### Crystals that contain molybdenum: formation energy, Poisson's ratio, minimum optical phonon frequency and elastic constant C33

Here are 9 crystals that contain molybdenum. We calculated their formation energy, Poisson's ratio, minimum optical phonon frequency and elastic constant C33 with LDA, using CP2K 2026.2.

```
crystal           formation energy (eV/atom)  Poisson's ratio  min. optical phonon at Γ (cm⁻¹)  C33 (GPa)
Mo4Te7Se (P3m1)                      −0.2574            0.206                               18         51
MoTe2 (P6_3/mmc)                     −0.2132            0.203                               26         50
MoTeSe (P-6m2)                       −0.4115            0.207                               27         52
MoTeSe (P6_3mc)                      −0.4186            0.208                               27         55
MoSe2 (P6_3/mmc)                     −0.6807            0.209                               27         50
TiMoSeS3 (P3m1)                      −1.1373            0.297                               28         60
ZrMoN2 (P-6m2)                       −1.3335            0.308                              140        488
MoTeSe (R3m)                         −0.4170            0.216                              141         47
MoAsBr (R3m)                         −0.3234            0.226                              149         71
```

For the minimum optical phonon frequency, the two ends are MoAsBr at 149 cm⁻¹ and Mo4Te7Se at 18 cm⁻¹. Now compare the Poisson's ratio with the minimum optical phonon frequency. A higher Poisson's ratio mostly comes with a higher minimum optical phonon frequency. But look at TiMoSeS3 and MoTeSe (R3m). TiMoSeS3 has the higher Poisson's ratio, 0.297 against 0.216. Yet its minimum optical phonon frequency is lower: 28 cm⁻¹ against 141 cm⁻¹. Same thing with ZrMoN2 and MoAsBr. Look at Poisson's ratio first. ZrMoN2 is at 0.308 and MoAsBr is at 0.226, so ZrMoN2 has the higher Poisson's ratio. Now minimum optical phonon frequency. ZrMoN2 is at 140 cm⁻¹ and MoAsBr is at 149 cm⁻¹. So the minimum optical phonon frequency of ZrMoN2 is lower. Now group them. Crystals that contain selenium: 6 of them, mean minimum optical phonon frequency 45 cm⁻¹. All the others: mean minimum optical phonon frequency 105 cm⁻¹.